**The minimum direct gap and effective electron mass of crystals of space group P3m1**

Using GLLB-SC in GPAW, we calculated the minimum direct gap and effective electron mass of 17 crystals of space group P3m1, and the results are collected in the table below. Each structure had first been relaxed with r2SCAN, a separate method from that used for the calculations themselves. Unlike the other columns, the mean atomic mass was not calculated but simply read off the chemical formula.

```
crystal     minimum direct gap (eV)  electron mass (mₑ)  mean atomic mass (u)
Si7GeC8                         4.5                0.36                  22.8
ZrSi7C8                         1.5                0.45                  24.0
Ti2Si3C5                        2.3                0.81                  24.0
Si7SnC8                         3.2                0.41                  25.7
GaBN2                           4.5                0.47                  27.1
Al5InN6                         2.7                0.44                  27.8
Ga3AlN4                         3.8                0.22                  36.5
Si5Sn                           0.8                0.30                  43.2
Be3Cd3SeS5                      3.0                0.28                  50.3
MgCdSnS3                        1.9                0.33                  58.6
MgZnCd4S6                       2.7                0.21                  61.0
Zn3HgS4                         1.9                0.17                  65.6
Zn2CdSe3                        1.7                0.11                  80.0
ZnHgSeS                         0.9                0.08                  94.3
MgCdHgSe3                       1.0                0.09                  95.7
ZnCd3Te4                        1.3                0.09                 114.1
CdPbSe2                         2.5                0.40                 119.4
```

The effective electron mass spans the range from 0.08 mₑ for ZnHgSeS to 0.81 mₑ for Ti2Si3C5. The mean atomic mass and the effective electron mass pull in opposite directions for most of these crystals, a higher mean atomic mass generally coming with a smaller effective electron mass. One pair that breaks the pattern is CdPbSe2 and MgZnCd4S6. Although CdPbSe2 has a higher mean atomic mass (119.4 u, compared with 61.0 u for MgZnCd4S6), its effective electron mass is larger (0.40 mₑ, compared with 0.21 mₑ). A mean effective electron mass of 0.51 mₑ for the 4 crystals that contain carbon compares with 0.25 mₑ for all the others.